# Comparing crystals of space group Pmmm by density of states near the Fermi level, Fermi velocity and lattice parameter b

For 6 crystals of space group Pmmm, we calculated the density of states near the Fermi level, Fermi velocity and lattice parameter b with revPBE, using SIESTA, and gathered the results in the table.

| crystal | DOS within 0.2 eV of the Fermi level (states/eV per atom) | mean Fermi velocity (×10⁵ m/s) | b (Å) |
|---|---|---|---|
| SrCoSO | 0.738 | 2.9 | 4.1502 |
| TiAlCoNi | 0.887 | 3.0 | 4.1417 |
| SrNiSO | 0.729 | 2.8 | 4.1242 |
| TiAlCoPt | 0.661 | 3.2 | 4.1099 |
| TiAlCoCu | 0.815 | 3.2 | 4.1068 |
| TiAlCoIr | 0.582 | 3.5 | 4.0672 |

The Fermi velocity generally moves against the lattice parameter b. Crystals with a larger lattice parameter b mostly show a lower Fermi velocity, even if not all of them do. Compare SrCoSO with SrNiSO. SrCoSO has a larger lattice parameter b, 4.1502 Å against 4.1242 Å, and still its Fermi velocity, at 2.9 ×10⁵ m/s, is higher than that of SrNiSO, at 2.8 ×10⁵ m/s. No crystal in the table exceeds the lattice parameter b of SrCoSO, at 4.1502 Å, and none falls below that of TiAlCoIr, at 4.0672 Å.